For 16 films with (110) faces we now have electron affinity, minimum direct gap and ionisation energy, calculated at the HSE06@PBE level in GPAW. They are all in the table. Before these calculations, all structures had been relaxed with PBEsol.

```
crystal,crystal structure,film,electron affinity (eV),minimum direct gap (eV),ionisation energy (eV)
K3Sb(110),Fm-3m,11.9 Å,2.073,0.9,2.939
ZnSnSb2(110),–,"9 Å, Sb at the surface",4.268,1.0,4.732
SiGe(110),zinc blende,"13.7 Å, H-capped",3.267,1.5,4.763
BaSrTe2(110),–,"10 Å, Sr at the surface",2.416,2.6,4.810
Ba3Ca2S5(110),–,"11 Å, Ca at the surface",2.667,2.6,5.212
GaAs(110),–,"8 Å, As at the surface",3.671,2.0,5.345
GaAlAs2(110),Pmn2_1,3.6 Å,4.653,0.7,5.350
Na2PS3(110),C2/m,16.7 Å,1.767,4.2,5.705
Rb3I2Br(110),P4/mmm,12.1 Å,1.432,4.3,5.756
MgO(110),rock salt,7.4 Å,2.414,3.5,5.944
CsBr(110),CsCl type,6.0 Å,1.075,5.0,6.108
GaN(110),zinc blende,4.8 Å,4.026,2.8,6.452
ZrO2(110),I4_1/amd,4.2 Å,1.806,4.7,6.523
ZrSiO4(110),F-43m,11.7 Å,3.841,3.0,6.815
SrF2(110),fluorite,4.1 Å,1.007,7.9,8.869
LiF(110),rock salt,9.9 Å,0.911,8.1,8.981
```

There is a general tendency for a higher ionisation energy to come with a larger minimum direct gap. GaAlAs2(110) and SiGe(110) don't fit this. The ionisation energy of GaAlAs2(110) is higher (5.350 eV vs. 4.763 eV), but its minimum direct gap of 0.7 eV is smaller than the 1.5 eV of SiGe(110). Likewise for GaN(110) and Na2PS3(110): with 6.452 eV against 5.705 eV, GaN(110) has the higher ionisation energy, yet GaN(110) is the one whose minimum direct gap is smaller (2.8 eV vs. 4.2 eV). The minimum direct gap of LiF(110) is largest in the table at 8.1 eV, while that of GaAlAs2(110) is smallest at 0.7 eV. Among the crystals, 3 contain gallium. Their mean minimum direct gap is 1.8 eV, against 3.8 eV for the remaining ones.